The following table contains the densities of states near the Fermi level of 6 crystals of space group Amm2 that contain lead. None of the values are measured. They were obtained from calculations with LDA in GPAW. All structures had first been relaxed using PBEsol, and these calculations start from the relaxed geometries. The column for mean atomic mass comes from the chemical formula alone and not from the calculations.

| crystal | mean atomic mass (u) | DOS within 0.2 eV of the Fermi level (states/eV per atom) |
|---|---|---|
| SnPbPF | 93.97 | 0.256 |
| Si5Pb3 | 95.25 | 0.262 |
| VPb2SbO6 | 68.31 | 0.309 |
| SnPbSbCl | 120.78 | 0.332 |
| NiCu2Ag3Pb2 | 115.47 | 0.384 |
| BaCdPb2 | 166.03 | 0.420 |

In this set, BaCdPb2 stands at the top in density of states near the Fermi level, with 0.420 states/eV per atom, and SnPbPF at the bottom, with 0.256 states/eV per atom. Crystals with a higher mean atomic mass tend to have a higher density of states near the Fermi level as well, although the relation is not strict. The comparison of SnPbPF with VPb2SbO6 runs against this pattern. Although SnPbPF has a higher mean atomic mass (93.97 u versus 68.31 u), its density of states near the Fermi level of 0.256 states/eV per atom is lower than that of VPb2SbO6 (0.309 states/eV per atom).